## Mean nearest-neighbour distance and formation energy of crystals of two elements

Each row of the table belongs to one of 10 crystals of two elements and shows its mean nearest-neighbour distance and formation energy, as UPET calculates them with PET-OMAD-S.

| crystal | structure | mean nearest-neighbour distance (Å) | formation energy (eV/atom) |
|---|---|---|---|
| LaCl3 | P6_3/m | 2.9594 | -2.008 |
| Nb3Te4 | P6_3/m | 2.7907 | -0.482 |
| PdPb2 | I4/mcm | 2.9409 | -0.207 |
| ZnCu | P4/mmm | 2.5482 | -0.111 |
| Pt3Rh5 | I4/mmm | 2.7057 | -0.028 |
| SiGe | Cm | 2.3785 | 0.014 |
| Si2Sn | C2/m | 2.4237 | 0.098 |
| Si3Ge | Cc | 2.3570 | 0.122 |
| SiSn | P2/c | 2.6040 | 0.206 |
| HfBe7 | P-6m2 | 2.2927 | 0.230 |

Of all entries, HfBe7 has the highest formation energy, at 0.230 eV/atom, and LaCl3 the lowest formation energy, at -2.008 eV/atom. When we move to crystals whose mean nearest-neighbour distance is larger, the formation energy mostly becomes lower.

The tendency does not hold for SiSn and SiGe. Although SiSn has a larger mean nearest-neighbour distance (2.6040 Å against 2.3785 Å), its formation energy is higher than that of SiGe (0.206 eV/atom against 0.014 eV/atom). LaCl3 and PdPb2 have nearly the same mean nearest-neighbour distance (2.9594 Å and 2.9409 Å) but clearly different formation energies (-2.008 eV/atom and -0.207 eV/atom).